# Point defects in crystals that contain silicon: gap between filled and empty levels, maximum shift of a host atom and outward shift of the neighbours

The table below lists the gap between filled and empty levels, maximum shift of a host atom and outward shift of the neighbours of 11 point defects in crystals that contain silicon, all calculated with PBEsol in VASP.

```
crystal    crystal structure                                                                              defect  gap between filled and empty levels (eV)  max. shift of a host atom (Å)  mean outward shift of neighbours (Å)
SiGe2Sn                 Pmm2                         Si-on-Ge antisite (next to 2 Ge and 2 Si), cell of 32 atoms                                      0.00                          0.046                                 -0.05
Si                       R-3  Si vacancy (site 2 of 2), −1% biaxial strain in the (0001) plane, cell of 31 atoms                                      0.00                          0.740                                  0.00
Si15C                   Amm2                                         Si vacancy (site 8 of 11), cell of 31 atoms                                      0.00                          0.524                                  0.17
TiSiC2                   R3m                                                        Ti vacancy, cell of 27 atoms                                      0.00                          0.204                                  0.03
Si3Ge4Sn3                R3m                                  Sn-on-Si antisite (next to 4 Sn), cell of 30 atoms                                      0.00                          0.167                                  0.16
WMo2Si6                 C222                                                  Si-on-W antisite, cell of 36 atoms                                      0.00                          0.044                                 -0.01
Si3H                       –                                   Si vacancy (site 2 of 3), sheet, cell of 31 atoms                                      0.00                          1.124                                 -0.53
Si3Ge4                   R3m                                          Ge vacancy (site 1 of 8), cell of 41 atoms                                      0.00                          1.974                                 -0.61
SiGe2SnO8                 P2                                           O vacancy (site 3 of 4), cell of 23 atoms                                      1.82                          0.456                                 -0.10
MgSiN2                Pna2_1                                                 Si-on-Mg antisite, cell of 32 atoms                                      2.06                          0.774                                  0.09
SiGeO4                  Cmmm       Si-on-Ge antisite, −2.25% biaxial strain in the (001) plane, cell of 24 atoms                                      3.40                          0.079                                 -0.06
```

There is no evident pattern connecting the outward shift of the neighbours with the maximum shift of a host atom among these crystals. No crystal here exceeds the Ge vacancy in Si3Ge4 in maximum shift of a host atom, which reaches 1.974 Å, and none falls below the Si-on-W antisite in WMo2Si6, at 0.044 Å.